**Calculated Fermi velocities of crystals that contain germanium**

Calculations with LDA in GPAW were performed for 17 crystals that contain germanium, and the resulting Fermi velocities are collected in the table below. The structures used here were obtained beforehand by relaxation with r2SCAN. The mean atomic mass in the table is not a result of the calculations but follows from the formula.

\begin{tabular}{lrrr}
\hline
crystal & structure & mean atomic mass (u) & mean Fermi velocity (×10⁵ m/s) \\
\hline
MnCo2Ge & Heusler & 61.4 & 4.670 \\
NbGeSnC & Pmm2 & 74.1 & 3.830 \\
TaGeSnC & Pmm2 & 96.1 & 4.196 \\
CrCo2Ge & Heusler & 60.6 & 1.692 \\
GeSn & NiAs type & 95.7 & 9.816 \\
SnGeSiC & Pmm2 & 57.9 & 8.225 \\
Hf2GeC & Imm2 & 110.4 & 3.363 \\
GeSnPbC & Pmm2 & 102.6 & 6.414 \\
Li2CdGe & Heusler & 49.7 & 8.927 \\
Ta2SiGe & Pmmm & 115.7 & 7.931 \\
ZrTiSiGe & Pmmm & 60.0 & 3.588 \\
PtGeO2 & R-3m & 74.9 & 3.579 \\
ZrTaSiGe & Pmmm & 93.2 & 5.801 \\
Co2ReGe & Heusler & 94.2 & 1.627 \\
CdGeN2 & R-3m & 53.3 & 2.599 \\
WGe2 & I4/mmm & 109.7 & 4.548 \\
ZnGeAs2 & R3m & 72.0 & 4.723 \\
\hline
\end{tabular}

No clear relation between the Fermi velocity and the mean atomic mass is seen in this table.